# A table of minimum direct gaps for crystals that contain zirconium

For this table we took 11 crystals that contain zirconium and ran LDA (VWN) calculations in FLEUR MaX-R8.1 to get their minimum direct gaps. Before any of this, the crystal structures had been relaxed with PBEsol. The mean atomic mass in the table was not a calculated result. It followed directly from the formula.

| crystal | mean atomic mass (u) | minimum direct gap (eV) |
|---|---|---|
| NaLaZr2O6 (Cm) | 44.03 | 3.6 |
| BaZrAl2O6 (P4/mmm) | 37.85 | 2.1 |
| ZrGeO4 (Cmmm) | 37.98 | 1.3 |
| ZrO2 (Pca2_1) | 41.07 | 3.9 |
| SrZrTeO2 (P4/mmm) | 67.69 | 1.8 |
| ZrHfO4 (Cmmm) | 55.62 | 3.6 |
| Ba2ZrTiO6 (Fm-3m) | 50.97 | 2.3 |
| SrZrSO2 (P4/mmm) | 48.58 | 2.3 |
| SrZrSeO2 (P4/mmm) | 57.96 | 2.2 |
| Ca2ZrTiO6 (P4/mmm) | 31.52 | 2.5 |
| ZrHf3O8 (Cmmm) | 62.89 | 3.4 |

Of all the crystals, ZrO2 had the largest minimum direct gap, 3.9 eV, and ZrGeO4 had the smallest minimum direct gap, 1.3 eV. Between minimum direct gap and mean atomic mass we found no clear relation in this table.

Calculations like these did not tell us whether all of these crystals can be made, and some of them exist only on paper.